With AM05 in VASP, the band gaps were calculated for 7 crystals of space group I-42m that contain oxygen. The results are listed in the table. The crystal structures were relaxed beforehand with r2SCAN. This is a different method. The column of mean atomic mass comes from the formula, not from the calculations.

| crystal | band gap (eV) | mean atomic mass (u) |
|---|---|---|
| SrZrAl2O6 | 2.81 | 33 |
| SrTiAl2O6 | 1.36 | 29 |
| SrHfAl2O6 | 3.23 | 42 |
| SrAl2PbO6 | 0.00 | 44 |
| LaLuTi2O6 | 0.00 | 51 |
| ZrHf2SnO8 | 3.74 | 58 |
| LaLuAl2O6 | 3.79 | 46 |

A steady rise in band gap is seen down the group: SrTiAl2O6 1.36 eV, SrZrAl2O6 2.81 eV, SrHfAl2O6 3.23 eV. Only one element is changed. No clear tendency links the band gap to the mean atomic mass in these data.